Survey of crystals that contain lithium with respect to mean nearest-neighbour distance and formation energy

Listed below are 8 crystals that contain lithium together with their mean nearest-neighbour distance and formation energy. Each value is the result of a PBE calculation performed in Quantum ESPRESSO.

```
crystal    structure  mean nearest-neighbour distance (Å)  formation energy (eV/atom)
LiCuI2        P4/mmm                                 2.92                     -0.6360
LiCuBr2       P4/mmm                                 2.72                     -0.8724
LiCuCl2       P4/mmm                                 2.57                     -1.0407
NaLiIn2O2     P4/mmm                                 2.26                     -0.9716
KLiHfN2        P-4m2                                 2.25                     -0.9100
LiAgF2          P3m1                                 1.95                     -1.9148
Li2IrOsO6        R-3                                 1.92                     -1.2720
Li4SiCO6          C2                                 1.62                     -2.0301
```

- At the two ends of the range in mean nearest-neighbour distance are Li4SiCO6, with 1.62 Å, and LiCuI2, with 2.92 Å.
- Crystals with a larger mean nearest-neighbour distance tend to have a higher formation energy as well, although the relation is not strict.
- Not every pair follows the trend, however. LiCuCl2 has a larger mean nearest-neighbour distance than KLiHfN2, with 2.57 Å compared with 2.25 Å, but its formation energy of -1.0407 eV/atom is lower than the -0.9100 eV/atom of KLiHfN2.
- Descending one group of the periodic table gives the series LiCuCl2 2.57 Å, LiCuBr2 2.72 Å, LiCuI2 2.92 Å. The mean nearest-neighbour distance increases steadily along it.
- With a mean nearest-neighbour distance of 1.95 Å, LiAgF2 is close to Li2IrOsO6 (1.92 Å). Their formation energies, however, are clearly different: -1.9148 eV/atom for LiAgF2 and -1.2720 eV/atom for Li2IrOsO6.